### Table of volume per atom and minimum direct gap for crystals that contain titanium

For 12 crystals that contain titanium, the volume per atom and minimum direct gap given here come from PBE+rVV10L calculations run in VASP 6.6.1.

```
crystal                    volume per atom (Å³)  minimum direct gap (eV)
TiSiO4 (F-43m)                             20.9                      4.2
SrTiO3 (R3m)                               12.2                      2.4
SrTiO3 (P4mm)                              12.2                      2.3
Sr2ZrTiO6 (P4mm)                           13.4                      2.3
Ti2N2O (Cmc2_1)                            16.5                      2.2
SrTiO3 (cubic perovskite)                  12.1                      2.1
Sr2HfTiO6 (P4mm)                           13.2                      2.1
TiSnPb2O6 (P4/mmm)                         13.1                      1.8
TiO2 (fluorite)                             9.3                      1.8
ZrTiPb2O6 (P4/mmm)                         13.4                      1.6
HfTiPb2O6 (P4/mmm)                         13.3                      1.6
TiSn2S6 (P-3m1)                            22.3                      0.6
```

TiSn2S6 has the largest volume per atom in the table (22.3 Å³), and TiO2 has the smallest volume per atom (9.3 Å³). In this set, minimum direct gaps and volumes per atom vary without any clear connection.